## Band gap and mean nearest-neighbour distance across crystals of space group Cm

Here are the band gap and mean nearest-neighbour distance of 8 crystals of space group Cm, as obtained from PBEsol calculations with VASP 6.6.1.

| crystal | band gap (eV) | mean nearest-neighbour distance (Å) |
|---|---|---|
| In4HgSb4Se | 0.0 | 2.756 |
| ZnCd3Se4 | 0.6 | 2.541 |
| Li4AsP3Se8 | 0.0 | 2.397 |
| Ga2In4As3N3 | 0.0 | 2.216 |
| Si4GeSn2C5 | 0.0 | 1.989 |
| B3AsP2 | 0.9 | 1.969 |
| Na2Li2VInO6 | 2.5 | 1.852 |
| Si3GeO8 | 4.4 | 1.776 |

The 3 crystals that contain selenium have a mean band gap of 0.2 eV, against 1.6 eV for the rest. The mean nearest-neighbour distance and the band gap tend to move in opposite directions in this table. The trend breaks for ZnCd3Se4 and Si4GeSn2C5. Although ZnCd3Se4 has the larger mean nearest-neighbour distance of the two (2.541 Å and 1.989 Å), its band gap is larger, at 0.6 eV against 0.0 eV. Band gaps from PBEsol usually fall short of the measured ones.